Calculated outward shift of the neighbours, defect formation energy and maximum shift of a host atom of point defects in crystals that contain indium

Consider 9 point defects in crystals that contain indium. For each of them, outward shift of the neighbours, defect formation energy and maximum shift of a host atom were calculated with MACE-MPA-0, using MACE, and the results are collected in the table.

\begin{tabular}{lrrrrr}
\hline
crystal & crystal structure & defect & mean outward shift of neighbours (Å) & defect formation energy (eV) & max. shift of a host atom (Å) \\
\hline
AlGa2InO6 & R3 & Ga vacancy (site 2 of 2), cell of 39 atoms & 0.19 & 8.378 & 0.2 \\
ScAl2InO6 & R3 & In-on-Al antisite (site 1 of 2), cell of 40 atoms & 0.18 & 4.263 & 0.2 \\
In5CuO8 & F-43m & O vacancy (next to 4 In), cell of 27 atoms & -0.13 & 3.905 & 0.4 \\
AlGa3In2P6 & Cm & Ga vacancy (site 3 of 3), cell of 23 atoms & -0.16 & 3.014 & 0.2 \\
Al5InAs5P & Cm & As vacancy (site 5 of 5), cell of 35 atoms & -0.32 & 2.705 & 0.9 \\
In5Sb2AsP2 & Cm & Sb vacancy (site 1 of 2), cell of 29 atoms & -0.55 & 1.618 & 0.7 \\
In2TeC & R3m & Te vacancy, cell of 27 atoms & -0.28 & 0.842 & 0.5 \\
InAg6Sn & P4/mmm & Ag vacancy (next to 8 Ag and 4 In), cell of 31 atoms & -0.04 & 0.548 & 0.1 \\
Ga2InSb2As & P3m1 & Sb-on-As antisite, cell of 24 atoms & 0.12 & 0.114 & 0.2 \\
\hline
\end{tabular}

Of all entries, the Ga vacancy in AlGa2InO6 shows the largest outward shift of the neighbours (0.19 Å), while the Sb vacancy in In5Sb2AsP2 shows the smallest (-0.55 Å). If the rows are compared pairwise, the one with the larger maximum shift of a host atom usually has the smaller outward shift of the neighbours. The Ga vacancy in AlGa2InO6 runs against this trend. Its maximum shift of a host atom is larger than that of the Ag vacancy in InAg6Sn (0.2 Å against 0.1 Å), yet its outward shift of the neighbours is larger (0.19 Å against -0.04 Å). Averaged over the 3 crystals that contain phosphorus, the outward shift of the neighbours comes to -0.34 Å, compared with 0.01 Å for the rest. Here the defects carry no charge, and the energies assume atoms are exchanged with the pure elements.